**Computed mean nearest-neighbour distance and surface energy for films with (111) faces**

Here we look at 13 films with (111) faces. For each one, the mean nearest-neighbour distance and surface energy were computed with MACE-MPA-0, using MACE, and the results are collected in the table.

```
crystal     crystal structure    film  mean nearest-neighbour distance (Å)  surface energy (J/m²)
Mo(111)                   bcc   4.5 Å                               2.4713                   3.05
Ni(111)                   fcc  10.0 Å                               2.4895                   2.61
Fe(111)                   fcc  21.6 Å                               2.4415                   2.41
Ru(111)                   fcc  13.2 Å                               2.6332                   2.31
Co(111)                   fcc   6.0 Å                               2.4599                   2.26
MnBe3(111)         Cu3Au type  11.2 Å                               2.2126                   2.24
Mn(111)                   fcc  10.1 Å                               2.5037                   2.22
Co3Cu(111)         Cu3Au type   4.1 Å                               2.4364                   1.87
CoSi2(111)           fluorite   6.2 Å                               2.2858                   1.47
Al3Ir(111)         Cu3Au type  11.1 Å                               2.6868                   0.88
Mg2Ge(111)       antifluorite   3.7 Å                               2.7278                   0.67
Li2O(111)        antifluorite   7.9 Å                               1.9897                   0.44
K(111)                    bcc  13.6 Å                               4.5652                   0.08
```

Plotting surface energy against mean nearest-neighbour distance for these crystals would give no clear trend. For surface energy, the table runs from 0.08 J/m² for K(111) up to 3.05 J/m² for Mo(111).